### Computed distance to the site's neighbours and change in volume per atom of selected point defects in crystals that contain gallium

Listed here are the distance to the site's neighbours and change in volume per atom of 12 point defects in crystals that contain gallium, as obtained from PBEsol calculations run in the unnamed plane-wave code.

```
crystal     crystal structure                      defect  mean distance to neighbours (Å)  change in volume (%)
La2GaIn                P4/mmm  Sn-doped, cell of 32 atoms                            3.298                  0.92
AlGa2P3                  P3m1  Cd-doped, cell of 36 atoms                            2.492                  1.01
Al2GaB3N6                P3m1  Ge-doped, cell of 48 atoms                            1.922                  3.25
AlGaPN                    R3m                    14.3% Mg                            1.990                 -0.39
Ca2Ga2O5                 Ima2                      25% Cd                            2.146                  3.59
GaCuSe2                 P-4m2  Zn-doped, cell of 32 atoms                            2.440                 -0.43
Ga3InSbAs3                 Cm                     5.56% C                            2.096                 -2.60
Ga3Sb2As               Cmc2_1                    8.33% Si                            2.561                  0.12
Al2GaIn2P5                R3m  Si-doped, cell of 40 atoms                            2.286                 -1.68
Al5GaAs3N3               P3m1                       5% Hg                            2.411                  1.31
Ga4InCu3O8               Pmm2  Pb-doped, cell of 32 atoms                            2.220                  5.59
GaIn3P4                  Amm2                      25% Se                            2.651                  6.74
```

Sorting the crystals by distance to the site's neighbours does not bring the change in volume per atom into any recognisable order. The mean change in volume per atom is -0.39 % for the 3 crystals that contain arsenic and 2.07 % for all others. Of the crystals in the table, GaIn3P4 with 25% Se has the largest change in volume per atom (6.74 %) and Ga3InSbAs3 with 5.56% C the smallest (-2.60 %).